## Computed outward shift of the neighbours, defect formation energy, maximum shift of a host atom and density of states near the Fermi level for point defects in crystals that contain bismuth

The table lists outward shift of the neighbours, defect formation energy, maximum shift of a host atom and density of states near the Fermi level for 8 point defects in crystals that contain bismuth. We compute all values with PBE in VASP 6.6.1.

| crystal | crystal structure | defect | mean outward shift of neighbours (Å) | defect formation energy (eV) | max. shift of a host atom (Å) | DOS within 0.4 eV of the Fermi level (states/eV per atom) |
|---|---|---|---|---|---|---|
| LaLuPt2Bi2 | R3m | Bi vacancy (10-fold site), cell of 23 atoms | 0.01 | 2.65 | 0.2 | 0.240 |
| Ga2InBi3 | P3m1 | Bi vacancy (next to 3 Ga and 1 In), cell of 23 atoms | −0.77 | 1.24 | 3.2 | 0.356 |
| GaBi | zinc blende | Bi-on-Ga antisite, cell of 32 atoms | 0.28 | 0.89 | 0.3 | 0.190 |
| MgSnBi2 | R3m | Bi vacancy (next to 3 Mg and 1 Sn), cell of 27 atoms | −0.41 | 0.72 | 0.6 | 0.260 |
| Au2Bi | cubic Laves | Au vacancy, cell of 23 atoms | −0.11 | 0.60 | 0.1 | 0.289 |
| RbTl2Bi | I4/mmm | Rb vacancy, −0.8% biaxial strain in the (001) plane, cell of 31 atoms | −0.32 | 0.56 | 0.3 | 0.267 |
| Li2ZrRh4Bi | R-3m | Li-on-Rh antisite (14-fold site), cell of 32 atoms | 0.01 | 0.35 | 0.1 | 0.384 |
| RuBiO3 | R3c | Bi-on-Ru antisite, cell of 30 atoms | 0.19 | 0.15 | 0.4 | 0.474 |

- The defect formation energy spans from 0.15 eV for the Bi-on-Ru antisite in RuBiO3 to 2.65 eV for the Bi vacancy in LaLuPt2Bi2.
- We see a general tendency for a higher defect formation energy to go with a lower density of states near the Fermi level.
- The Bi vacancy in Ga2InBi3 and the Bi vacancy in MgSnBi2 do not fit the tendency. With the higher defect formation energy (1.24 eV against 0.72 eV), the Bi vacancy in Ga2InBi3 still has the higher density of states near the Fermi level (0.356 states/eV per atom against 0.260 states/eV per atom).

The defects are neutral, and their energies refer to atoms exchanged with the pure elements.